The table holds the bulk modulus, density and Young's modulus of 16 crystals that contain magnesium. All values are my own calculations with HSE06, run in the unnamed code.

| crystal | structure | bulk modulus (GPa) | density (g/cm³) | Young's modulus (GPa) |
|---|---|---|---|---|
| MgTiN2 | P3m1 | 198.75 | 3.9 | 120.6 |
| MgBe7C4 | P-43m | 189.36 | 2.5 | 361.8 |
| MgZnO2 | P3m1 | 134.69 | 4.3 | 131.9 |
| MgO | wurtzite | 122.62 | 2.8 | 132.2 |
| MgTa2O6 | C2/m | 122.21 | 7.2 | 119.9 |
| MgNb2O6 | C2/m | 115.74 | 4.6 | 123.5 |
| MgZn3C4N8 | R-3m | 114.66 | 3.7 | 91.5 |
| MgHgO2 | R-3m | 102.68 | 7.9 | 83.8 |
| Ca3MgC4N8 | R-3m | 77.97 | 2.3 | 69.4 |
| MgS | wurtzite | 59.37 | 2.1 | 56.0 |
| MgCdS2 | P-4m2 | 59.25 | 3.5 | 53.4 |
| Mg2Cd2TeS3 | Cm | 51.88 | 3.9 | 48.6 |
| Y3Mg2Al | P-3m1 | 51.72 | 3.7 | 87.1 |
| MgTe | rock salt | 50.62 | 4.8 | 82.6 |
| BaMgGa3 | I-4m2 | 45.01 | 5.2 | 84.1 |
| MgTe | R3m | 37.04 | 3.7 | 35.5 |

Where the bulk modulus is higher, the Young's modulus tends to be higher too, with some exceptions. An exception I find is Ca3MgC4N8, whose bulk modulus (77.97 GPa) is higher than that of Y3Mg2Al (51.72 GPa) while its Young's modulus (69.4 GPa) is lower than that of Y3Mg2Al (87.1 GPa). MgS and BaMgGa3 are another exception: MgS has the higher bulk modulus (59.37 GPa against 45.01 GPa), yet its Young's modulus is lower (56.0 GPa against 84.1 GPa). For the 3 entries that contain carbon, the mean Young's modulus comes to 174.2 GPa, compared with 89.2 GPa for all others.